Volume per atom, density and minimum direct gap computed for crystals that contain carbon

For 11 crystals that contain carbon, volume per atom, density and minimum direct gap were computed at the r2SCAN level with VASP, as listed below.

| crystal | structure | volume per atom (Å³) | density (g/cm³) | minimum direct gap (eV) |
|---|---|---|---|---|
| CN | Pnnm | 6.167 | 3.5 | 4.936 |
| CO2 | P4_32_12 | 7.530 | 3.2 | 7.535 |
| LiAlC2O6 | R-3 | 8.621 | 3.0 | 6.009 |
| Si2SnCO8 | Imm2 | 9.930 | 4.4 | 3.198 |
| ZnCN2 | R-3m | 10.625 | 4.1 | 3.778 |
| TiSi4C5 | I-4m2 | 10.885 | 3.4 | 1.309 |
| Si6SnC7 | R3m | 11.100 | 4.0 | 2.700 |
| GeSiC2 | P6_3mc | 11.189 | 4.6 | 4.055 |
| InSiCN | P3m1 | 12.614 | 5.6 | 1.929 |
| AgCNO | R3m | 14.792 | 4.2 | 2.128 |
| CsCdHCO3 | P-6m2 | 15.906 | 4.6 | 1.193 |

As a rule, the entries with higher densities also show larger volumes per atom. Compare Si2SnCO8 with Si6SnC7: density 4.4 g/cm³ and 4.0 g/cm³, volume per atom 9.930 Å³ and 11.100 Å³. Here the higher density comes with the smaller volume per atom.

Mean atomic mass in u divided by volume per atom in Å³, times 1.6605, gives the density in g/cm³. The density ranges from 3.0 g/cm³ for LiAlC2O6 to 5.6 g/cm³ for InSiCN.